Results for crystals of space group P3m1: mean nearest-neighbour distance, elastic constant C12, elastic constant C44 and Young's modulus

For 18 crystals of space group P3m1, the mean nearest-neighbour distance, elastic constant C12, elastic constant C44 and Young's modulus were calculated with SevenNet-l3i5, using SevenNet. The values are collected below.

```
crystal,mean nearest-neighbour distance (Å),C12 (GPa),C44 (GPa),Young's modulus (GPa)
YAlO3,1.9717,114.16,40,104.7
AlGa3In2N6,1.9813,101.54,58,185.5
Al2PN,2.0097,87.94,31,100.1
Zn2SeS,2.4013,50.10,21,65.2
WSiC2,1.9148,206.76,14,125.9
TiCr4CN4,2.0178,265.79,112,378.6
Zn5CuO6,1.9925,117.93,24,81.5
AlGaSbAs,2.5349,38.02,21,64.6
GaIn2Sb3,2.7895,26.95,12,36.4
Si5Sn,2.4156,44.60,34,94.3
Be2Hg2SeS3,2.3010,42.25,19,56.8
AlB2As3,2.1474,24.06,31,99.6
Ga3AsP2,2.3956,45.26,32,91.5
CrW3MoN5,2.1417,313.82,33,208.4
Hf3Nb3Al2C4,2.3417,122.20,79,216.2
AlGa4InSb6,2.7090,23.15,14,42.0
Si5SnC6,1.9108,158.25,99,291.4
Al2GaInN4,1.9453,117.85,69,211.2
```

- The highest Young's modulus in the set belongs to TiCr4CN4 at 378.6 GPa, the lowest to GaIn2Sb3 at 36.4 GPa.
- In most cases a crystal whose Young's modulus is higher than another's also has an elastic constant C44 that is higher.
- WSiC2 and Ga3AsP2 go the other way. Although the Young's modulus of WSiC2 is higher (125.9 GPa versus 91.5 GPa), its elastic constant C44 of 14 GPa is lower than the 32 GPa found for Ga3AsP2.
- Taking only the 4 crystals that contain carbon, the mean Young's modulus comes to 253.0 GPa, against 103.0 GPa for the remaining ones.